This table collects calculated elastic constant C12, lattice parameter a and elastic constant C11 for 12 crystals with the Heusler structure. The calculations were carried out in MACE 0.3.16 with MACE-MPA-0.

| crystal | C12 (GPa) | a (Å) | C11 (GPa) |
|---|---|---|---|
| MnNi2Ge | 161.9 | 5.8204 | 160 |
| Al2CoRu | 128.3 | 5.8658 | 351 |
| AlCu2Ru | 184.4 | 5.9257 | 173 |
| V2FeW | 205.8 | 5.9840 | 391 |
| TiZn2Co | 140.7 | 5.9900 | 106 |
| MnCo2Sb | 148.8 | 5.9934 | 197 |
| Ni2MoSn | 214.0 | 6.1016 | 185 |
| TaAlRu2 | 200.7 | 6.1815 | 484 |
| TiTaRu2 | 186.7 | 6.2384 | 287 |
| NbWMo2 | 190.7 | 6.4021 | 571 |
| Mg2CdAu | 55.4 | 6.7486 | 63 |
| Li2LaIn | 26.9 | 7.0780 | 101 |

The elastic constant C11 ranges from 63 GPa for Mg2CdAu up to 571 GPa for NbWMo2. On the whole, crystals with a higher elastic constant C12 also have a higher elastic constant C11, although the pattern is not perfect. One exception concerns AlCu2Ru and Al2CoRu. The elastic constant C12 is higher for AlCu2Ru (184.4 GPa) than for Al2CoRu (128.3 GPa), while the elastic constant C11 of AlCu2Ru, at 173 GPa, is lower than that of Al2CoRu, at 351 GPa. A further exception is found with Ni2MoSn and NbWMo2. Here Ni2MoSn has the higher elastic constant C12 (214.0 GPa against 190.7 GPa), yet its elastic constant C11 is lower than that of NbWMo2 (185 GPa against 571 GPa).